This table gives calculated defect formation energy and outward shift of the neighbours for 9 point defects in crystals that contain carbon. The method is PBEsol, and the program is the unnamed code.

\begin{tabular}{lrrrr}
\hline
crystal & crystal structure & defect & defect formation energy (eV) & mean outward shift of neighbours (Å) \\
\hline
Si5C3 & P3m1 & C-on-Si antisite (site 5 of 5), cell of 32 atoms & 3.0 & -0.2 \\
Ti6AlInC2 & P4/mmm & Ti vacancy (site 3 of 3), cell of 29 atoms & 3.3 & -0.1 \\
YC6 & P6\_3/mmc & Y vacancy, cell of 41 atoms & 0.3 & -0.1 \\
HfTa2Nb2C5 & Cm & C vacancy (site 5 of 5), cell of 29 atoms & 0.7 & 0.1 \\
Zr3HfC4 & Pm-3m & Zr vacancy, cell of 31 atoms & 9.4 & 0.1 \\
TaV2MoC4 & C2/m & C vacancy (next to 1 Mo, 2 Ta and 3 V), cell of 31 atoms & -0.3 & 0.1 \\
ZrVC2 & P4/mmm & C vacancy (next to 4 V and 2 Zr), +1.5\% biaxial strain in the (001) plane, cell of 31 atoms & -1.5 & 0.2 \\
Nb2AsC & P6\_3/mmc & As-on-C antisite, cell of 32 atoms & 2.3 & 0.2 \\
SiC & P6\_3mc & Si vacancy (site 2 of 3), cell of 47 atoms & 7.3 & 0.3 \\
\hline
\end{tabular}

Sorting by outward shift of the neighbours leaves the defect formation energy without a recognisable pattern. The highest defect formation energy belongs to the Zr vacancy in Zr3HfC4 (9.4 eV), the lowest defect formation energy to the C vacancy in ZrVC2 (−1.5 eV).

Neutral defects only. The reference for exchanged atoms is the pure elements.